# Results for strontium-doped crystals: change in volume per atom, substitution energy and distance to the site's neighbours

Calculations with PET-OMat-S, run in UPET, provide the change in volume per atom, substitution energy and distance to the site's neighbours of the 11 strontium-doped crystals below.

| crystal | crystal structure | defect | change in volume (%) | substitution energy (eV) | mean distance to neighbours (Å) |
|---|---|---|---|---|---|
| LaY2AlO6 | R3 | Sr-doped, cell of 30 atoms | 0.972 | 3.920 | 2.510 |
| Ba2SiTe4 | P2_1/m | Sr-doped, cell of 28 atoms | -0.897 | 0.445 | 3.521 |
| Ba2ZrHfO6 | P4/mmm | Sr-doped, cell of 30 atoms | -0.724 | 0.095 | 2.951 |
| BaMg2 | P6_3/mmc | Sr-doped, cell of 36 atoms | -0.651 | -0.023 | 3.882 |
| BaH2 | Pnma | Sr-doped, cell of 24 atoms | -2.620 | -0.033 | 2.704 |
| NaI | I4/mmm | Sr-doped, −1.2% biaxial strain in the (001) plane, cell of 32 atoms | 2.503 | -0.044 | 3.254 |
| InAs | zinc blende | Sr-doped, cell of 32 atoms | 2.299 | -0.148 | 2.959 |
| KBi2 | I4_1/amd | Sr-doped, +3.6% biaxial strain in the (001) plane, cell of 24 atoms | 0.078 | -0.457 | 4.008 |
| K4CdAs2 | R-3m | Sr-doped, cell of 28 atoms | -1.403 | -0.740 | 3.732 |
| KAlF4 | I-4m2 | Sr-doped, cell of 48 atoms | 0.817 | -1.230 | 2.617 |
| CsRbSb2O6 | Fm-3m | Sr-doped, cell of 40 atoms | 0.434 | -4.824 | 2.812 |

Of all entries, Sr-doped NaI has the largest change in volume per atom (2.503 %) and Sr-doped BaH2 the smallest change in volume per atom (-2.620 %). In these crystals, the change in volume per atom does not follow the distance to the site's neighbours in any clear way. The distance to the site's neighbours hardly differs between Sr-doped Ba2ZrHfO6 and Sr-doped InAs, at 2.951 Å and 2.959 Å, while the change in volume per atom differs clearly, at -0.724 % and 2.299 %. The 4 crystals that contain barium have a mean change in volume per atom of -1.223 %, the others a mean of 0.814 %. Each defect is neutral, and its energy counts atoms as exchanged with the pure elements.